**Poisson's ratio and Debye temperature of crystals that contain titanium**

Below are 17 crystals that contain titanium. For each one, the table shows the Poisson's ratio and Debye temperature that come out of our MACE-MPA-0 calculations in MACE 0.3.16.

\begin{tabular}{lrr}
\hline
crystal & Poisson's ratio & elastic Debye temperature (K) \\
\hline
ScTi2BiO6 (R3) & 0.3747 & 386.5 \\
TiC (zinc blende) & 0.3680 & 558.3 \\
La2TiFeO6 (Amm2) & 0.3556 & 236.6 \\
TiSn3O8 (C222) & 0.3425 & 424.4 \\
Ti2CuAg (P4mm) & 0.3409 & 313.2 \\
Ti4Si3Ge (Fmmm) & 0.3402 & 401.8 \\
SrTiO2 (R3m) & 0.3344 & 350.2 \\
TiNbO4 (P2\_1/c) & 0.3323 & 566.8 \\
ZrHfTi2Mo2N6 (Pm) & 0.3216 & 522.7 \\
TiAlCu2 (P4/mmm) & 0.3170 & 420.0 \\
TiTaN2 (Imm2) & 0.3047 & 578.4 \\
TiZn2GeO6 (R3) & 0.2999 & 587.6 \\
LiTiSnBiO6 (R3) & 0.2964 & 408.0 \\
Ti2Ni2SiGe (Pmn2\_1) & 0.2868 & 492.5 \\
Ti2Zn (P6\_3/mmc) & 0.2775 & 425.0 \\
HfTiTa2Si8 (Cm) & 0.2350 & 507.4 \\
ZrTi2Si3O12 (P1) & 0.2240 & 270.4 \\
\hline
\end{tabular}

If we plot Poisson's ratio against Debye temperature for these crystals, we get no clear pattern. Group the 4 crystals that contain silicon together, and their mean Poisson's ratio comes to 0.2715. The rest come to 0.3281. ScTi2BiO6 has the highest Poisson's ratio in the table, 0.3747, and ZrTi2Si3O12 has the lowest, 0.2240.

These results leave open whether every crystal in the list can be made, and some of them exist only on paper.